Results for sheets that contain sulfur: electron affinity and minimum direct gap

For 6 sheets that contain sulfur, the electron affinity and minimum direct gap were computed with SIESTA 5.4.2 using vdW-DF2. The values are collected in the table below. Geometries were taken from an earlier relaxation with PBE+D3(BJ).

```
crystal          form  electron affinity (eV)  minimum direct gap (eV)
ZrHfS4       2 layers                    5.52                    1.065
In3Se2S      2 layers                    4.75                    1.199
W4MoS10  single layer                    4.24                    1.879
MoSeS        2 layers                    4.28                    1.480
HfS3         2 layers                    5.06                    1.231
Ga2SeS       2 layers                    4.05                    1.834
```

Broadly speaking, electron affinity and minimum direct gap move in opposite directions: the crystals whose electron affinity is larger mostly show a smaller minimum direct gap. The tendency is not without exceptions. Thus W4MoS10 has a larger electron affinity than Ga2SeS (4.24 eV against 4.05 eV), yet its minimum direct gap is larger: 1.879 eV compared with 1.834 eV. The 3 crystals that contain selenium have a mean electron affinity of 4.36 eV, compared with 4.94 eV for the rest. Similar as they are in electron affinity (4.24 eV for W4MoS10, 4.28 eV for MoSeS), these two crystals are far apart in minimum direct gap (1.879 eV and 1.480 eV). Within this set, ZrHfS4 shows the largest electron affinity and Ga2SeS the smallest.